A table of formation energy, elastic constant C11 and volume per atom for crystals that contain gallium

Using PET-MAD-S 1.6 as implemented in UPET, we computed the formation energy, elastic constant C11 and volume per atom of 9 crystals that contain gallium, and the table shows them side by side.

| crystal | structure | formation energy (eV/atom) | C11 (GPa) | volume per atom (Å³) |
|---|---|---|---|---|
| AlGaBi2Sb4 | I-42m | 0.1033 | 36.8 | 35.697 |
| Ga2TeS2 | I4_1md | -0.7286 | 66.2 | 25.871 |
| Al5GaAs6 | P31m | -0.5759 | 127.4 | 22.934 |
| AlGa5As6 | R3 | -0.4590 | 124.6 | 22.851 |
| Ga4Sb2PN | R3m | -0.0499 | 57.5 | 22.094 |
| Ga2CS | P3m1 | -0.1860 | 225.3 | 16.018 |
| AlGa4BiN6 | P3m1 | -0.4937 | 311.1 | 12.483 |
| Sc3Al3Ga2N8 | P3m1 | -1.4354 | 290.2 | 12.106 |
| AlGa4InN6 | P3m1 | -0.6941 | 323.6 | 11.871 |

No other crystal in the table reaches the elastic constant C11 of AlGa4InN6, 323.6 GPa, and none falls below that of AlGaBi2Sb4, 36.8 GPa. Crystals with a larger volume per atom tend to have a lower elastic constant C11. The rule does not hold for every pair. Al5GaAs6 has a larger volume per atom than Ga4Sb2PN (22.934 Å³ against 22.094 Å³), yet a higher elastic constant C11 (127.4 GPa against 57.5 GPa). A mean elastic constant C11 of 245.6 GPa for the 4 crystals that contain nitrogen stands against 116.1 GPa for all the others.